**Calculated band gap and electron affinity of films that contain arsenic**

The following table gives the calculated band gap and electron affinity of 15 films that contain arsenic. The calculations were carried out with MS2 in GPAW. The crystal structures had been relaxed beforehand with PBE.

| crystal | crystal structure | film | band gap (eV) | electron affinity (eV) |
|---|---|---|---|---|
| Al2AsP(11-20) | R3m | 17.9 Å | 1.34 | 4.39 |
| AlGa3As2P2(010) | Cm | 9.9 Å | 1.10 | 4.33 |
| Ga4As3P(010) | Cm | 10.1 Å | 1.02 | 4.21 |
| Al4GaAs2P3(100) | Imm2 | 7.9 Å | 1.65 | 4.16 |
| Al2GaAs2P(010) | Cm | 8.0 Å | 1.49 | 4.16 |
| In2SbAs(10-10) | – | 8 Å, Sb at the surface | 0.34 | 4.03 |
| GaAs(110) | zinc blende | 8.2 Å | 1.21 | 3.96 |
| AlInAs2(11-20) | R3m | 8.4 Å | 1.43 | 3.95 |
| AlGa2SbAs2(100) | I-4m2 | 4.2 Å | 1.19 | 3.94 |
| Ga2AsP(100) | Pmn2_1 | 4.0 Å | 2.09 | 3.75 |
| Zn2As3I(001) | C2/c | 3.9 Å | 1.42 | 3.75 |
| GaInSbAs(11-20) | P3m1 | 4.4 Å | 1.62 | 3.73 |
| GaAlAs2(11-20) | R3m | 4.1 Å | 1.99 | 3.68 |
| AlAs(11-20) | wurtzite | 4.0 Å | 2.29 | 3.64 |
| GaInAs2(11-20) | R3m | 4.2 Å | 1.72 | 3.63 |

Of all entries, the electron affinity of Al2AsP(11-20) is the largest, with 4.39 eV. The electron affinity of GaInAs2(11-20) is the smallest, with 3.63 eV. Crystals with a larger electron affinity tend to have a smaller band gap. The tendency does not hold for Al2AsP(11-20) and In2SbAs(10-10). Here Al2AsP(11-20) has the larger electron affinity (4.39 eV, against 4.03 eV for In2SbAs(10-10)), but its band gap, 1.34 eV, is larger than the 0.34 eV found for In2SbAs(10-10). A similar exception is presented by Al4GaAs2P3(100) relative to AlGa2SbAs2(100). The electron affinity of Al4GaAs2P3(100) is larger (4.16 eV against 3.94 eV), while its band gap is larger, with 1.65 eV compared with 1.19 eV. Averaged over the 6 crystals that contain phosphorus, the electron affinity amounts to 4.17 eV. For the rest of the table the corresponding mean is 3.81 eV.